### Calculated mean nearest-neighbour distance and net spin moment per atom of films with (11-20) faces

All values in the table were calculated with PBEsol in VASP and give the mean nearest-neighbour distance and net spin moment per atom of 10 films with (11-20) faces.

```
crystal	crystal structure	film	mean nearest-neighbour distance (Å)	net moment per atom (μB)
LaCeO3(11-20)	P3m1	3.9 Å	2.20	0.19
Pr2SeO2(11-20)	P-3m1	3.9 Å	2.31	0.80
Al2CoCu3(11-20)	R-3m	5.8 Å	2.33	0.18
CoNiCu(11-20)	P3m1	6.2 Å	2.37	0.78
FeNiPt(11-20)	P3m1	4.0 Å	2.41	1.36
CoAg(11-20)	–	8 Å, Ag at the surface	2.43	0.83
CrAgTeSe(11-20)	R3m	6.5 Å	2.44	0.75
EuZn2AsP(11-20)	P3m1	6.1 Å	2.50	1.40
MnTe(11-20)	NiAs type	8.3 Å	2.70	1.93
KGdS2(11-20)	R-3m	6.1 Å	2.77	1.75
```

MnTe(11-20) has the largest net spin moment per atom in the table (1.93 μB), and Al2CoCu3(11-20) has the smallest net spin moment per atom (0.18 μB). In general, the net spin moment per atom is larger for crystals whose mean nearest-neighbour distance is larger. Compared with Pr2SeO2(11-20), CrAgTeSe(11-20) has the larger mean nearest-neighbour distance (2.44 Å against 2.31 Å), yet its net spin moment per atom is smaller, at 0.75 μB against 0.80 μB.